A look at maximum atomic spin moment and gap between filled and empty levels in point defects in crystals that contain oxygen

The following table brings together 17 point defects in crystals that contain oxygen, with maximum atomic spin moment and gap between filled and empty levels for each, as calculated with vdW-DF-C09 in the program SIESTA 5.4.2. These calculations started from structures already relaxed with r2SCAN.

```
crystal    crystal structure                            defect  max. spin moment of an atom (μB)  gap between filled and empty levels (eV)
SiO2                  P3_221        Al-doped, cell of 27 atoms                             0.223                                     0.000
ScZnInO4                 R3m      In vacancy, cell of 27 atoms                             0.570                                     0.000
Ba2ZrPbO6               I4/m                           8.33% N                             0.708                                     0.000
WO3                ReO3 type  H interstitial, cell of 33 atoms                             0.819                                     0.000
CaTiGeO5                C2/c        Ga-doped, cell of 32 atoms                             0.263                                     0.000
InGaZnO4                 R3m  N interstitial, cell of 29 atoms                             0.637                                     0.000
ZrHf3O8                 Amm2        Nb-doped, cell of 24 atoms                             0.757                                     0.000
K2MoO4                  C2/m        Ba-doped, cell of 28 atoms                             0.579                                     0.020
Y2O3                   P-3m1                           5.56% N                             0.775                                     0.040
MgZnO2                Pmc2_1        Ag-doped, cell of 32 atoms                             0.319                                     0.061
Li3TaO4                I-43m        Zn-doped, cell of 32 atoms                             0.372                                     0.130
CaMgC2O6                 R-3         B-doped, cell of 40 atoms                             0.283                                     0.145
Sc2AlGaO6                 R3      Al vacancy, cell of 39 atoms                             0.520                                     0.159
ScZnGaO4                 R3m      Zn vacancy, cell of 27 atoms                             0.492                                     0.179
LuYTa2O8                  C2        Mo-doped, cell of 24 atoms                             0.720                                     0.209
SrWO4                 I4_1/a         P-doped, cell of 24 atoms                             0.633                                     0.314
Na2MgC2O6                R-3        Pb-doped, cell of 44 atoms                             0.350                                     0.440
```

No consistent relation between the maximum atomic spin moment and the gap between filled and empty levels emerges from these values. Although the N interstitial in InGaZnO4 and P-doped SrWO4 share almost the same maximum atomic spin moment, namely 0.637 μB and 0.633 μB, they differ markedly in gap between filled and empty levels, with 0.000 eV and 0.314 eV. Among the 3 entries that contain magnesium, the mean gap between filled and empty levels is 0.215 eV, while for the others it is 0.075 eV.